# Calculated maximum atomic spin moments across crystals that contain copper

Calculations with MS2 in VASP 6.6.1 supplied the maximum atomic spin moments shown here for 8 crystals that contain copper. Geometries come from an earlier relaxation with PBE. Only the formula is needed for the mean atomic mass, so it is not a result of the calculations.

```
crystal     structure  mean atomic mass (u)  max. spin moment of an atom (μB)
FeCu2SnSe4      I-42m                 77.19                               3.3
FeCuSe2          P3m1                 69.33                               3.4
CuWO4             P-1                 51.90                               0.7
MnIn4Cu          I422                 96.29                               3.2
K2FeCuF6       P4/mmm                 31.16                               1.6
Cr2CuS4        spinel                 42.25                               2.8
Al2CoCu2          R3m                 48.00                               1.5
Mn2In8CuAu       P422                107.41                               3.7
```

Sorting by mean atomic mass shows a tendency: the higher the mean atomic mass, the larger the maximum atomic spin moment, with some departures. For CuWO4 (mean atomic mass 51.90 u, maximum atomic spin moment 0.7 μB) and K2FeCuF6 (mean atomic mass 31.16 u, maximum atomic spin moment 1.6 μB), the tendency fails: the higher mean atomic mass belongs to CuWO4, yet its maximum atomic spin moment is smaller. Mn2In8CuAu has the largest maximum atomic spin moment in the table, at 3.7 μB, and CuWO4 the smallest, at 0.7 μB. Not all of these crystals need be makeable, and calculations of this kind do not decide that. Some exist only on paper.